The table lists the maximum shift of a host atom, outward shift of the neighbours and defect formation energy of 6 point defects in crystals that contain selenium, calculated with PET-MAD-S 1.6 in UPET.

| crystal | crystal structure | defect | max. shift of a host atom (Å) | mean outward shift of neighbours (Å) | defect formation energy (eV) |
|---|---|---|---|---|---|
| Cd2SeS | P-4m2 | S vacancy, cell of 31 atoms | 0.64 | -0.28 | 3.07 |
| Zn2HgSeS2 | P3m1 | Se vacancy (next to 1 Hg and 3 Zn), cell of 35 atoms | 1.82 | -0.25 | 2.46 |
| Zn2TeSe | P-4m2 | Te vacancy, cell of 31 atoms | 0.85 | -0.16 | 3.25 |
| Cd5Te3Se2 | Cm | Cd vacancy (site 1 of 5), cell of 29 atoms | 0.27 | -0.15 | 2.91 |
| Sn4SeS7 | R3m | Se-on-Sn antisite (next to 6 S), cell of 24 atoms | 0.02 | -0.01 | 2.65 |
| Rb2Li2SeS | P2_1/m | S vacancy, cell of 23 atoms | 0.26 | 0.22 | 5.52 |

- The maximum shift of a host atom and the outward shift of the neighbours tend to run in opposite directions: a larger maximum shift of a host atom usually comes with a smaller outward shift of the neighbours.
- The tendency fails for the Se vacancy in Zn2HgSeS2 and the S vacancy in Cd2SeS. Although the Se vacancy in Zn2HgSeS2 has the larger maximum shift of a host atom, 1.82 Å against 0.64 Å, its outward shift of the neighbours of -0.25 Å is larger than the -0.28 Å of the S vacancy in Cd2SeS.
- Among these crystals, the maximum shift of a host atom is largest for the Se vacancy in Zn2HgSeS2, at 1.82 Å, and smallest for the Se-on-Sn antisite in Sn4SeS7, at 0.02 Å.

Only neutral defects are considered, and their energies assume exchange of atoms with the pure elements.